**Films with (11-20) faces that contain arsenic: calculated surface energy, mean nearest-neighbour distance and electron affinity**

Using VASP at the PBE level, we have calculated the surface energy, mean nearest-neighbour distance and electron affinity of 12 films with (11-20) faces that contain arsenic. The results are collected in the table below.

| crystal | crystal structure | film | surface energy (J/m²) | mean nearest-neighbour distance (Å) | electron affinity (eV) |
|---|---|---|---|---|---|
| In5As2P2N(11-20) | R3m | 4.2 Å | 0.31 | 2.41 | 3.818 |
| Ga3In2As5(11-20) | R3m | 4.2 Å | 0.37 | 2.48 | 3.684 |
| GaInBiAs(11-20) | R3m | 6.7 Å | 0.38 | 2.61 | 4.226 |
| Al2GaIn2As5(11-20) | R3m | 8.4 Å | 0.51 | 2.52 | 3.934 |
| In3As2P(11-20) | P3m1 | 6.5 Å | 0.51 | 2.62 | 4.400 |
| CaCd2As2(11-20) | P-3m1 | 4.5 Å | 0.54 | 2.74 | 3.649 |
| AlGaInAs3(11-20) | P3m1 | 6.2 Å | 0.56 | 2.50 | 4.665 |
| Al3Ga2SbAs4(11-20) | R3m | 6.2 Å | 0.61 | 2.49 | 4.843 |
| AlB2AsP2(11-20) | P3m1 | 3.5 Å | 0.63 | 1.97 | 4.112 |
| CaGa2As2(11-20) | R-3m | 8.1 Å | 0.68 | 2.55 | 3.483 |
| Al5SbAs3P(11-20) | R3m | 6.1 Å | 0.68 | 2.46 | 4.998 |
| CeAg2As2(11-20) | P-3m1 | 4.4 Å | 0.72 | 2.67 | 4.012 |

Of the crystals considered, Al5SbAs3P(11-20) has the largest electron affinity, at 4.998 eV, whereas CaGa2As2(11-20) has the smallest, at 3.483 eV. Comparison of the mean nearest-neighbour distance with the electron affinity reveals no consistent trend across these crystals. For Ga3In2As5(11-20) and Al5SbAs3P(11-20), the mean nearest-neighbour distance differs only slightly (2.48 Å versus 2.46 Å), while the electron affinity differs clearly (3.684 eV versus 4.998 eV). The mean electron affinity is 4.510 eV for the 5 crystals that contain aluminium and 3.896 eV for all others.